Calculated band gap and lattice parameter a of crystals of space group Fm-3m that contain oxygen

The following table presents calculated values of the band gap and lattice parameter a for 14 crystals of space group Fm-3m that contain oxygen. The calculations were performed in Quantum ESPRESSO 7.5 with PBEsol.

\begin{tabular}{lrr}
\hline
crystal & band gap (eV) & a (Å) \\
\hline
Sr2MnFeO6 & 0.000 & 7.5953 \\
K2NbVO6 & 0.571 & 7.7613 \\
KLaTi2O6 & 1.799 & 7.7696 \\
La2ScAlO6 & 3.162 & 7.7844 \\
BaCaTi2O6 & 1.825 & 7.8320 \\
Ca2ZrTiO6 & 2.476 & 7.9373 \\
Ca2ScTaO6 & 3.155 & 7.9851 \\
Ba2LiReO6 & 1.944 & 8.0791 \\
BaSrNb2O6 & 0.000 & 8.0997 \\
KHf2BiO6 & 0.961 & 8.1662 \\
KLaHf2O6 & 2.858 & 8.1911 \\
KLaZr2O6 & 2.707 & 8.2386 \\
Ba2YTaO6 & 3.433 & 8.4207 \\
Sr6SnPbO2 & 0.000 & 10.2065 \\
\hline
\end{tabular}

No clear connection between the band gap and the lattice parameter a can be discerned in these data. Averaged over the 3 crystals that contain strontium, the lattice parameter a is 8.6338 Å. For the others, the mean is 8.0150 Å.